### A table of cobalt-doped crystals: gap between filled and empty levels and maximum atomic spin moment

The table below lists the gap between filled and empty levels and maximum atomic spin moment of 9 cobalt-doped crystals, all calculated with PBE in GPAW.

```
crystal    crystal structure                                                               defect  gap between filled and empty levels (eV)  max. spin moment of an atom (μB)
YFe3B4O12                R32                                           Co-doped, cell of 40 atoms                                     0.399                             4.041
CaMn2O4                 Fddd                                           Co-doped, cell of 28 atoms                                     0.152                             3.443
InFeO3                   R32                                           Co-doped, cell of 40 atoms                                     0.142                             3.796
GeC                 wurtzite                                           Co-doped, cell of 48 atoms                                     0.088                             0.661
Mn4Al11                  P-1                                           Co-doped, cell of 30 atoms                                     0.000                             1.425
GaCuTe2                I-42d  Co-doped, +1.6% biaxial strain in the (001) plane, cell of 32 atoms                                     0.000                             1.693
Ru4Si3Ge                  R3                                           Co-doped, cell of 32 atoms                                     0.000                             0.753
NaBiTeSe                P3m1                                           Co-doped, cell of 32 atoms                                     0.000                             1.953
RuAsP                 Pmn2_1                                           Co-doped, cell of 24 atoms                                     0.000                             0.622
```

Where the gap between filled and empty levels is larger, the maximum atomic spin moment is usually larger as well. The comparison of Co-doped GeC with Co-doped GaCuTe2 goes against the trend. With 0.088 eV to 0.000 eV, Co-doped GeC has the larger gap between filled and empty levels, but with 0.661 μB to 1.693 μB, its maximum atomic spin moment is the smaller of the two. Those 3 crystals that contain oxygen come out at 3.760 μB for the mean maximum atomic spin moment, and the remaining crystals at 1.185 μB.